Calculations with SevenNet-0 in SevenNet provided the mean nearest-neighbour distance, formation energy and density for the 12 crystals of space group I4/mcm in the following table. The mean atomic mass is not a result of the calculations but follows directly from the formula.

| crystal | mean nearest-neighbour distance (Å) | formation energy (eV/atom) | mean atomic mass (u) | density (g/cm³) |
|---|---|---|---|---|
| CaSnO3 | 2.148 | -2.225 | 41.4 | 5.3 |
| MgZrO3 | 2.137 | -2.711 | 32.7 | 4.2 |
| AgAu2 | 2.724 | 0.131 | 167.3 | 14.6 |
| PbS2 | 2.432 | -0.273 | 90.4 | 6.2 |
| KAuF4 | 2.103 | -1.764 | 52.0 | 4.6 |
| LaScO3 | 2.162 | -3.521 | 46.4 | 5.7 |
| LuYO3 | 2.188 | -3.298 | 62.4 | 7.5 |
| Au2Sn | 2.856 | -0.120 | 170.9 | 12.9 |
| Zn2Ag | 2.625 | 0.032 | 79.5 | 7.7 |
| Zr2Fe | 2.714 | -0.153 | 79.4 | 7.0 |
| Na2In | 3.249 | -0.089 | 53.6 | 2.7 |
| Fe2B | 2.147 | -0.397 | 40.8 | 7.5 |

Of all entries, Na2In has the largest mean nearest-neighbour distance (3.249 Å) and KAuF4 the smallest (2.103 Å). Crystals with a higher mean atomic mass mostly have a larger mean nearest-neighbour distance as well. One case against the tendency: PbS2, with a higher mean atomic mass than Na2In (90.4 u against 53.6 u), has a mean nearest-neighbour distance of 2.432 Å, which is smaller than the 3.249 Å of Na2In. A further exception is found for KAuF4 and CaSnO3: KAuF4 has the higher mean atomic mass (52.0 u against 41.4 u), yet its mean nearest-neighbour distance is smaller, at 2.103 Å compared with 2.148 Å for CaSnO3.